Here are effective electron mass, minimum direct gap and lattice parameter a of 7 crystals with the rock-salt structure. Every number comes from a WC calculation in SIESTA 5.4.2.

```
crystal  electron mass (mₑ)  minimum direct gap (eV)  a (Å)
LiCl                    0.4                      6.5   5.08
NaCl                    0.4                      5.1   5.63
SrO                     0.5                      3.3   5.13
SrSe                    0.4                      3.0   6.21
SrS                     0.4                      2.9   5.98
BaS                     0.4                      2.3   6.35
PbSe                    0.1                      0.3   6.14
```

The largest lattice parameter a in the table belongs to BaS (6.35 Å), the smallest to LiCl (5.08 Å). There is an inverse tendency between minimum direct gap and lattice parameter a. Where the minimum direct gap is larger, the lattice parameter a is mostly smaller. The tendency breaks for NaCl and SrO. Although the minimum direct gap of NaCl (5.1 eV) is larger than that of SrO (3.3 eV), the lattice parameter a of NaCl (5.63 Å) is larger than that of SrO (5.13 Å).